### Crystals that contain zinc and their formation energy, density and mean nearest-neighbour distance

This page gathers formation energy, density and mean nearest-neighbour distance for 9 crystals that contain zinc. None of these numbers are measured. They come from PET-OMat-S calculations run in UPET. Unlike the other columns, the mean atomic mass is taken from the formula and not from the calculations.

| crystal | formation energy (eV/atom) | density (g/cm³) | mean atomic mass (u) | mean nearest-neighbour distance (Å) |
|---|---|---|---|---|
| ZnN (zinc blende) | 0.5553 | 5.498 | 40 | 1.98 |
| Rb2MgZnH6 (Fm-3m) | -0.1263 | 3.342 | 27 | 2.15 |
| ZnCuS2 (C2/m) | -0.2883 | 4.696 | 48 | 2.33 |
| ZnGa2S4 (Cccm) | -0.4303 | 3.866 | 48 | 2.37 |
| Zn3P2 (Ia-3) | -0.1792 | 4.553 | 52 | 2.38 |
| Zn2CdHgTe2Se2 (Pc) | -0.4594 | 5.951 | 107 | 2.58 |
| Zn2Cd2Te3Se (P3m1) | -0.4714 | 5.407 | 102 | 2.68 |
| CaZn4Pd (Cmmm) | -0.4172 | 6.336 | 68 | 2.71 |
| SrZrZn4Sb4 (P2/m) | -0.2566 | 6.033 | 93 | 2.80 |

The formation energy ranges from -0.4714 eV/atom for Zn2Cd2Te3Se up to 0.5553 eV/atom for ZnN. Crystals with a higher mean atomic mass tend to have a lower formation energy, though not in every case. Compare SrZrZn4Sb4 with ZnGa2S4: SrZrZn4Sb4 has a higher mean atomic mass (93 u versus 48 u), and still its formation energy of -0.2566 eV/atom is higher than the -0.4303 eV/atom of ZnGa2S4.